**A look at volume per atom and density of states near the Fermi level across crystals of space group I-4m2**

We calculated volume per atom and density of states near the Fermi level for 6 crystals of space group I-4m2 with rev-vdW-DF2, using VASP, and put the results in the table below. The mean atomic mass is fixed by the formula alone and isn't an output of the calculations.

```
crystal,mean atomic mass (u),volume per atom (Å³),DOS within 0.2 eV of the Fermi level (states/eV per atom)
TaWO4,71.5,11.4,0.23
NbWO4,56.8,11.3,0.24
TiWO4,49.3,11.0,0.31
VWO4,49.8,10.4,0.36
Nb4CN2,58.8,12.3,0.49
Zr4CN2,57.8,14.1,0.63
```

In most cases, a crystal with a higher mean atomic mass also has a larger volume per atom. One exception is TaWO4 against Zr4CN2: TaWO4 has the higher mean atomic mass (71.5 u versus 57.8 u), but its volume per atom is smaller, 11.4 Å³ versus 14.1 Å³. Here's a clean series where only one element changes down the group: VWO4 10.4 Å³, NbWO4 11.3 Å³, TaWO4 11.4 Å³. Volume per atom climbs at each step.